The minimum optical phonon frequency, density of states near the Fermi level, Young's modulus and Poisson's ratio of crystals of space group Immm

The table below lists the minimum optical phonon frequency, density of states near the Fermi level, Young's modulus and Poisson's ratio of 11 crystals of space group Immm, all calculated with HSE06 in the unnamed plane-wave code.

```
crystal   min. optical phonon at Γ (cm⁻¹)  DOS within 0.2 eV of the Fermi level (states/eV per atom)  Young's modulus (GPa)  Poisson's ratio
Ti2VC3                                232                                                       0.24                    542           0.1986
HfTi2C3                               210                                                       0.10                    473           0.1979
VMo3                                  191                                                       0.36                    309           0.3104
NbMo3                                 183                                                       0.36                    300           0.3085
Nb2CuSi2                              133                                                       0.35                    285           0.2602
Nb2CoSi2                              122                                                       0.44                    360           0.2389
Sr2MnO3                               121                                                       0.08                    156           0.2317
Nb2NiSi2                              116                                                       0.19                    344           0.2391
Nb2PtSi2                              110                                                       0.27                    299           0.2790
Y2TaAs3O                              -84                                                       0.07                    129           0.3042
Y2TaP3O                              -114                                                       0.04                    150           0.2932
```

- The minimum optical phonon frequency and the Young's modulus broadly rise together. Where the minimum optical phonon frequency is higher, the Young's modulus is usually higher too.
- A counterexample is provided by Nb2CuSi2, whose minimum optical phonon frequency of 133 cm⁻¹ is higher than the 116 cm⁻¹ of Nb2NiSi2, while its Young's modulus of 285 GPa is lower than that of Nb2NiSi2, which is 344 GPa.
- The minimum optical phonon frequency is nearly identical for Nb2CoSi2 and Sr2MnO3, at 122 cm⁻¹ and 121 cm⁻¹, but their Young's modulus differs markedly, being 360 GPa and 156 GPa respectively.
- The two ends of the range in minimum optical phonon frequency are marked by Ti2VC3, with 232 cm⁻¹, and by Y2TaP3O, with -114 cm⁻¹.

It is worth reading the phonon table with one convention in mind. Imaginary frequencies are listed as negative numbers, and a structure that has one is not stable in this form.